**A table of minimum direct gaps for crystals that contain scandium**

The table lists the calculated minimum direct gaps of 9 crystals that contain scandium, obtained at the r2SCAN level with VASP. The structures used here had first been relaxed with PBEsol. The mean atomic mass in the table was not a result of the calculations. It followed directly from the chemical formula.

| crystal | structure | mean atomic mass (u) | minimum direct gap (eV) |
|---|---|---|---|
| NaScZr2O6 | Pmm2 | 34.6 | 3.901 |
| Sc3Si6N11 | P4bm | 22.9 | 2.948 |
| ScInAg2F6 | Fm-3m | 49.0 | 0.404 |
| Sc3GaInN5 | I4mm | 38.9 | 0.882 |
| Mg2Sc2AlGaO8 | Pm | 25.9 | 4.385 |
| ScAlCu2O4 | C2/m | 32.9 | 2.405 |
| Y2ScAlO6 | P4/mmm | 34.6 | 2.922 |
| Sc3InN4 | Cmmm | 38.2 | 1.157 |
| ScAlBi2O6 | C2/m | 58.6 | 2.234 |

Among these crystals, Mg2Sc2AlGaO8 had the largest minimum direct gap, at 4.385 eV, and ScInAg2F6 the smallest, at 0.404 eV. Broadly, the crystals with the higher mean atomic masses were those with the smaller minimum direct gaps. Not every pair followed this tendency. ScAlBi2O6 had the higher mean atomic mass (58.6 u against 38.9 u for Sc3GaInN5), yet its minimum direct gap was larger: 2.234 eV against 0.882 eV. Among the 3 crystals that contain indium, the minimum direct gap averaged 0.814 eV, against 3.132 eV among the rest.